Change in volume per atom, maximum gap near the Fermi level and distance to the site's neighbours in gallium-doped crystals

The table below lists the change in volume per atom, maximum gap near the Fermi level and distance to the site's neighbours of 19 gallium-doped crystals, all calculated with LDA in VASP.

```
crystal     crystal structure                                                             defect  change in volume (%)  max. gap near the Fermi level (eV)  mean distance to neighbours (Å)
Zn2GeSnO6                  R3                                         Ga-doped, cell of 40 atoms                 0.591                               1.746                           1.9308
MgZn2CdO4                Pmm2  Ga-doped, −3% biaxial strain in the (100) plane, cell of 32 atoms                −0.727                               0.905                           1.8609
SiGe                       Cc                                         Ga-doped, cell of 32 atoms                 0.343                               0.281                           2.3754
TiSiO4                   Cmmm                                         Ga-doped, cell of 24 atoms                −0.322                               1.661                           1.9521
Ba3ZrHf2O9             P4/mmm                                         Ga-doped, cell of 30 atoms                −1.745                               3.270                           2.0148
Si3GeO8                  C2/m                                         Ga-doped, cell of 36 atoms                 2.278                               4.043                           1.9110
InAlN2                   P3m1                                         Ga-doped, cell of 36 atoms                 0.391                               1.012                           1.9907
Cd8Se3S5                   Pm                                         Ga-doped, cell of 32 atoms                −0.223                               0.475                           2.3948
ZnGeP2                  I-42d                                         Ga-doped, cell of 32 atoms                −0.111                               1.046                           2.3242
SiO2                    I-42d  Ga-doped, +1% biaxial strain in the (001) plane, cell of 24 atoms                 3.053                               5.257                           1.7949
Si5GeN8                   I-4                                         Ga-doped, cell of 28 atoms                 1.927                               3.349                           1.9079
Mg3Zn2O5                 C2/m                                         Ga-doped, cell of 30 atoms                 1.838                               2.545                           2.0543
InAgO2                   R-3m                                         Ga-doped, cell of 28 atoms                −2.872                               0.404                           1.9997
NiSi3P4                 I-42m                                         Ga-doped, cell of 32 atoms                 0.677                               0.221                           2.3223
HfGeO4                   Cmmm                                         Ga-doped, cell of 24 atoms                 1.120                               2.055                           1.9988
ScAlO3                    R3c                                         Ga-doped, cell of 40 atoms                 1.193                               4.719                           1.9680
SrTiO3       cubic perovskite                                         Ga-doped, cell of 40 atoms                 0.009                               1.889                           1.9535
Mg2ZnO3                  P3m1                                         Ga-doped, cell of 36 atoms                 0.887                               1.479                           1.8810
Mg2SiGeO6                  R3                                         Ga-doped, cell of 40 atoms                 1.894                               4.633                           1.9579
```

As a rule of thumb, the maximum gap near the Fermi level follows the change in volume per atom here. A crystal whose change in volume per atom is larger mostly has a maximum gap near the Fermi level that is larger. One exception is Ga-doped NiSi3P4. Its change in volume per atom of 0.677 % is larger than the −1.745 % of Ga-doped Ba3ZrHf2O9, but its maximum gap near the Fermi level, at 0.221 eV, is smaller than that of Ga-doped Ba3ZrHf2O9, at 3.270 eV. No crystal here exceeds Ga-doped SiO2 in change in volume per atom, which reaches 3.053 %, and none falls below Ga-doped InAgO2, at −2.872 %. Of the crystals in the table, 7 contain silicon. Their mean change in volume per atom is 1.407 %, against 0.029 % for the others.